This table contains calculated values of the densities of states near the Fermi level for 7 crystals that contain zirconium. The calculations were made with LDA in SIESTA. The calculations were based on structures previously relaxed with PBEsol. Unlike the other values, the mean atomic mass is obtained from the formula alone.

| crystal | DOS within 0.2 eV of the Fermi level (states/eV per atom) | mean atomic mass (u) |
|---|---|---|
| SrCaZrMoO6 (Pmmm) | 0.32 | 41.1 |
| ZrNiSi2 (Pmn2_1) | 0.30 | 51.5 |
| ZrTiMoC (P6_3mc) | 1.14 | 61.8 |
| MgZrGaRu (F-43m) | 0.60 | 71.6 |
| Zr2TaC2 (P6_3/mmc) | 0.43 | 77.5 |
| Zr2RuSi (P6_3/mmc) | 0.76 | 77.9 |
| ZrWTe8 (P422) | 0.27 | 129.6 |

Among the crystals listed, the density of states near the Fermi level is highest for ZrTiMoC at 1.14 states/eV per atom and lowest for ZrWTe8 at 0.27 states/eV per atom. No clear relation between the density of states near the Fermi level and the mean atomic mass is seen in this table.

Some of these crystals are hypothetical, and calculations of this kind do not show whether all of them can be made.